The table below gives the maximum gap near the Fermi level and maximum atomic spin moment for 16 point defects in crystals that contain oxygen. All values were obtained from r2SCAN+D3(BJ)-ATM calculations carried out in the unnamed code. The crystal structures used in these calculations had been relaxed beforehand with PBE.

| crystal | crystal structure | defect | max. gap near the Fermi level (eV) | max. spin moment of an atom (μB) |
|---|---|---|---|---|
| Al2O3 | C2/m | F interstitial, cell of 31 atoms | 5.1 | 0.27 |
| SiO2 | P3_221 | Si vacancy, cell of 26 atoms | 3.7 | 0.77 |
| TiO2 | P3_121 | H interstitial, cell of 28 atoms | 3.7 | 0.18 |
| Al3GaO6 | Cm | Al vacancy (site 2 of 3), cell of 29 atoms | 3.6 | 0.75 |
| Be2Al3GaO8 | Pm | Cd-doped, cell of 42 atoms | 3.5 | 0.57 |
| Mg2TiGeO6 | R3 | F-doped, cell of 40 atoms | 3.5 | 0.41 |
| HfO2 | P2_1/c | Hf vacancy, cell of 23 atoms | 3.5 | 0.81 |
| YTaO4 | P2_1 | H-doped, cell of 24 atoms | 3.4 | 0.20 |
| LaPO4 | I4_1/amd | N-doped, cell of 36 atoms | 3.2 | 0.50 |
| LaHf2AgO6 | Pmn2_1 | N-doped, cell of 40 atoms | 2.2 | 0.44 |
| TaNbAl2N4O2 | P1 | N vacancy (site 4 of 4), cell of 29 atoms | 1.5 | 0.21 |
| AlGaCu2O4 | P-3m1 | Ga vacancy, cell of 31 atoms | 1.5 | 0.23 |
| Zn2Al3InO8 | Cm | Cu-doped, cell of 28 atoms | 1.3 | 0.66 |
| Li2PdO2 | Immm | 4.17% N | 1.0 | 0.44 |
| MgZn2CdO4 | Amm2 | 25% Ag | 0.6 | 0.30 |
| NaNbO3 | R3c | P-doped, cell of 30 atoms | 0.5 | 0.42 |

Among the crystals considered, the F interstitial in Al2O3 has the largest maximum gap near the Fermi level (5.1 eV), whereas P-doped NaNbO3 has the smallest maximum gap near the Fermi level (0.5 eV). Within this set, the maximum atomic spin moment and the maximum gap near the Fermi level show no clear relation to each other.